Using SIESTA, we computed the net spin moment per atom and density of states near the Fermi level of 8 crystals of space group R3m at the LDA level. The results are listed in the table. All calculations were performed on structures that had previously been relaxed with PBE. The column for the mean atomic mass contains values derived from the chemical formulae, not from the calculations.

| crystal | net moment per atom (μB) | mean atomic mass (u) | DOS within 0.2 eV of the Fermi level (states/eV per atom) |
|---|---|---|---|
| Fe3Ni3Pt | 1.46 | 77.0 | 1.00 |
| Co3Ni2Pd2 | 1.00 | 72.4 | 1.38 |
| AlCoCu2 | 0.23 | 53.3 | 0.74 |
| CoNi3N | 0.06 | 49.8 | 1.08 |
| Ti2AlCo | 0.01 | 45.4 | 1.03 |
| Mn3CoN | 0.00 | 47.6 | 1.48 |
| Al3CoN | 0.00 | 30.8 | 0.74 |
| CoCu3N | 0.00 | 52.7 | 0.74 |

The mean atomic mass and the net spin moment per atom are positively correlated: where the mean atomic mass is higher, the net spin moment per atom is usually larger too. This trend is not without exceptions. CoCu3N has a higher mean atomic mass than Ti2AlCo (52.7 u against 45.4 u), yet its net spin moment per atom is smaller (0.00 μB against 0.01 μB). For the 3 crystals that contain nickel, we obtain a mean net spin moment per atom of 0.84 μB, while the rest average 0.05 μB.